For 20 crystals of three elements, we report the minimum optical phonon frequency and longitudinal speed of sound as obtained from calculations with LDA, run in SIESTA 5.4.2.

```
crystal          structure  min. optical phonon at Γ (cm⁻¹)  longitudinal speed of sound (km/s)
Li3TaS4              P-43m                             77.0                                 2.7
NaLi2Pb            Heusler                            140.8                                 3.2
Cd3Te2Se              Imm2                             34.5                                 3.4
CaMg2Bi2             P-3m1                             61.4                                 3.6
MgHgS2              P6_3mc                             23.3                                 4.0
InAuO2                R-3m                             93.5                                 4.4
GaAlSb2              P-4m2                             58.0                                 4.5
NaLiSe              P4/nmm                            107.2                                 4.5
RbAgF3    cubic perovskite                             78.1                                 4.7
AlGaSe3                R-3                             65.3                                 4.7
AlGaSe3                R32                             74.2                                 4.8
NaLiCl2             P4/mmm                             92.0                                 5.3
TaNbSi2             P4/mmm                             45.9                                 5.6
TiNbMo2               C2/m                            174.2                                 5.9
NaCaP                P-62m                            140.8                                 6.4
GaAlP2               P-4m2                            116.8                                 6.9
MgGeN2                P3m1                            149.1                                 7.3
GaBP2                P-4m2                            167.6                                 7.9
B2PN                    Cm                            274.6                                10.8
ScAlN2              P4/mmm                            223.2                                10.8
```

The mean longitudinal speed of sound is 9.6 km/s among the 3 crystals that contain nitrogen and 4.9 km/s among the rest. Across the table, crystals with a higher longitudinal speed of sound tend to have a higher minimum optical phonon frequency as well, although the trend is not strict. An example that runs the other way is TaNbSi2, whose longitudinal speed of sound of 5.6 km/s is higher than the 3.2 km/s of NaLi2Pb, while its minimum optical phonon frequency, 45.9 cm⁻¹, is lower than the 140.8 cm⁻¹ found for NaLi2Pb.